For this exercise we take 14 crystals that contain cadmium and tabulate their formation energy and volume per atom, values that were calculated with r2SCAN+D3(BJ) using GPAW.

| crystal | formation energy (eV/atom) | volume per atom (Å³) |
|---|---|---|
| Be2Cd2TeSe3 (Pmm2) | -0.6595 | 23.5 |
| CdSe (rock salt) | -0.6605 | 22.5 |
| CdSnO2 (P4mm) | -1.1250 | 16.6 |
| CdSnS2 (R3m) | -0.4656 | 27.3 |
| CdS (wurtzite) | -0.8461 | 25.0 |
| MgCd3Se2S2 (Cmm2) | -0.9799 | 25.9 |
| ZnCdTe2 (P-4m2) | -0.5193 | 30.9 |
| CdS (zinc blende) | -0.8443 | 24.9 |
| CdHgSeS (P3m1) | -0.5149 | 27.1 |
| MgCdTe2 (R3m) | -0.7767 | 33.7 |
| CdSnTeSe (P-6m2) | -0.1616 | 35.9 |
| Cd2AsI (R3m) | -0.3931 | 32.9 |
| ZnCd2Cl6 (P-3m1) | -1.3775 | 23.3 |
| CdMoTeO6 (P-42_1m) | -1.6952 | 13.8 |

If we order the crystals by volume per atom, the formation energy mostly increases along the list, so a larger volume per atom tends to come with a higher formation energy. MgCd3Se2S2 and CdSe go against this tendency. MgCd3Se2S2 has the larger volume per atom (25.9 Å³ against 22.5 Å³), yet its formation energy is lower: -0.9799 eV/atom against -0.6605 eV/atom. The crystals Be2Cd2TeSe3 and ZnCd2Cl6 have nearly the same volume per atom, 23.5 Å³ and 23.3 Å³, yet their formation energy differs clearly: -0.6595 eV/atom against -1.3775 eV/atom. Of all the crystals in the table, CdSnTeSe has the highest formation energy, -0.1616 eV/atom, and CdMoTeO6 the lowest, -1.6952 eV/atom.